Computed formation energy and band gap of crystals that contain zirconium

For 8 crystals that contain zirconium, the table gives formation energy and band gap. The values come from LDA calculations run in the unnamed plane-wave code.

| crystal | structure | formation energy (eV/atom) | band gap (eV) |
|---|---|---|---|
| ZrSiO4 | I4_1/amd | −3.5296 | 4.779 |
| NaLaZr2O6 | Fm-3m | −3.3574 | 2.628 |
| ZrSiGe2O8 | Cmm2 | −2.6030 | 2.434 |
| ZrTi4Nb3N8 | R3m | −1.8561 | 0.000 |
| Zr3CN | R3m | −1.2740 | 0.000 |
| ZrPtSe2S2 | P2/m | −0.9061 | 0.274 |
| ZrMoSiN | R3m | −0.7900 | 0.000 |
| ZrTi2VSi4 | Pmmm | −0.5257 | 0.000 |

Averaged over the 3 crystals that contain oxygen, the band gap is 3.280 eV. The remaining crystals average 0.055 eV. On the whole, formation energy runs against band gap: where the band gap is larger, the formation energy tends to be lower. Compare ZrPtSe2S2 with ZrTi4Nb3N8. ZrPtSe2S2 has the larger band gap, 0.274 eV against 0.000 eV, and still its formation energy of −0.9061 eV/atom is higher than the −1.8561 eV/atom of ZrTi4Nb3N8.